This table holds degree of spin polarisation near the Fermi level, density of states near the Fermi level and maximum atomic spin moment of 8 crystals of space group F-43m. None of it is measured. I calculated everything with PBE in FLEUR. Before computing the values, I relaxed the structures with PBEsol. The mean atomic mass column comes straight from the formula.

| crystal | mean atomic mass (u) | degree of spin polarisation (%) | DOS within 0.2 eV of the Fermi level (states/eV per atom) | max. spin moment of an atom (μB) |
|---|---|---|---|---|
| YHfFe4 | 81.80 | 13.63 | 0.7 | 1.84 |
| YZrFe4 | 67.25 | 14.66 | 0.7 | 1.83 |
| CaHfFe4 | 73.66 | 22.27 | 0.8 | 1.68 |
| ZnNiAuRh | 105.99 | 61.55 | 1.0 | 0.49 |
| Mn2FePt | 90.20 | 32.19 | 1.1 | 2.92 |
| CoNiCuRu | 70.56 | 27.41 | 1.2 | 1.91 |
| NaNdMgHg | 98.03 | 53.96 | 2.1 | 3.52 |
| LiNdMgHg | 94.02 | 50.82 | 2.2 | 3.43 |

Of all entries, ZnNiAuRh has the highest degree of spin polarisation near the Fermi level (61.55 %) and YHfFe4 the lowest (13.63 %). Crystals with a higher mean atomic mass mostly have a higher degree of spin polarisation near the Fermi level too. One exception: YHfFe4 has a higher mean atomic mass than CoNiCuRu, 81.80 u against 70.56 u, but its degree of spin polarisation near the Fermi level is lower, 13.63 % against 27.41 %.